Each row gives density, mean nearest-neighbour distance and band gap for one of 11 crystals of space group I4/mmm. The values come from r2SCAN+D4 calculations in VASP.

```
crystal  density (g/cm³)  mean nearest-neighbour distance (Å)  band gap (eV)
BaIn4                6.6                               3.0703          0.000
BaAl4                3.5                               2.8564          0.000
AgTeSe2              7.1                               2.8470          0.000
Bi2TeO2              9.6                               2.5520          0.164
Bi2SeO2              9.6                               2.5048          0.854
Bi2SO2               9.2                               2.4794          1.177
HgF                 10.0                               2.1757          1.536
HgI                  7.5                               2.6955          1.811
HgBr                 7.6                               2.5867          2.238
HgCl                 7.1                               2.4557          2.720
BaO2                 5.7                               1.8844          2.743
```

BaIn4 has the largest mean nearest-neighbour distance in the table, at 3.0703 Å. BaO2 has the smallest, at 1.8844 Å. The band gap and the mean nearest-neighbour distance tend to move in opposite directions in this table. The tendency does not hold for HgI and Bi2SeO2. Here HgI has the larger band gap, 1.811 eV against 0.854 eV, but a larger mean nearest-neighbour distance, 2.6955 Å against 2.5048 Å. Another case is HgBr compared with Bi2SO2. HgBr has the larger band gap of the two, 2.238 eV, while Bi2SO2 has 1.177 eV. However, the mean nearest-neighbour distance of HgBr is 2.5867 Å, which is larger than the value for Bi2SO2, 2.4794 Å. With 2.720 eV and 2.743 eV, the band gaps of HgCl and BaO2 nearly match. Their mean nearest-neighbour distances, 2.4557 Å and 1.8844 Å, do not.